### Computed values: band gaps of crystals that contain tin

Below are the band gaps of 10 crystals that contain tin. We calculated them with HSE06, using the unnamed plane-wave code. Before these calculations, each crystal structure had been relaxed with rVV10. Mean atomic mass comes from the chemical formula alone. No calculation was needed for it.

```
crystal             band gap (eV)  mean atomic mass (u)
Ge3Sn5O8 (Cm)                2.46                 58.71
ZnSnO2 (P2_1/m)              2.14                 54.02
SnO (Cmce)                   2.12                 67.35
SnS (Pnma)                   1.44                 75.38
MoSnS4 (P-6m2)               0.46                 57.15
W3SnSe4S4 (P-6m2)            0.00                 92.86
ZrSnTe2S2 (P-6m2)            0.00                 88.21
GaGeSnSbTe5 (P3m1)           0.00                113.42
MoSnSe4 (P-6m2)              0.00                 88.42
MoSnTe4 (P-6m2)              0.00                120.84
```

Here band gap and mean atomic mass mostly move in opposite directions. A larger band gap usually comes with a lower mean atomic mass. SnO is an exception. Its band gap is larger than that of MoSnS4 (2.12 eV against 0.46 eV). Yet its mean atomic mass is higher: 67.35 u against 57.15 u. 3 crystals in the table contain oxygen. Their mean band gap is 2.24 eV. The rest average 0.27 eV.

Bear in mind that some of these crystals exist only on paper. Calculations of this kind cannot show which ones can be made.